Computed band gap and ionisation energy for films with (0001) faces that contain oxygen

Values for band gap and ionisation energy of 7 films with (0001) faces that contain oxygen come from rSCAN calculations run in VASP. Relaxation was done separately, with PBEsol.

```
crystal	crystal structure	film	band gap (eV)	ionisation energy (eV)
SiO2(0001)	P3_221	10.9 Å	4.30	8.8
GeO2(0001)	P3_221	9.5 Å	3.96	8.7
Si2SO3(0001)	–	7 Å, S at the surface	3.36	7.5
Ga2O3(0001)	R-3c	13.5 Å	3.46	7.3
Sc2O3(0001)	P-3m1	22.2 Å	4.10	7.2
Al2O3(0001)	R-3c	13.0 Å	5.64	7.0
Si2SeO3(0001)	–	7 Å, Se at the surface	2.80	6.8
```

Al2O3(0001) tops the table in band gap with 5.64 eV, while Si2SeO3(0001) sits at the bottom with 2.80 eV. There is no clear relation between the ionisation energy and the band gap in this table. Mean band gap: 3.49 eV for the 3 crystals that contain silicon, 4.29 eV for the others.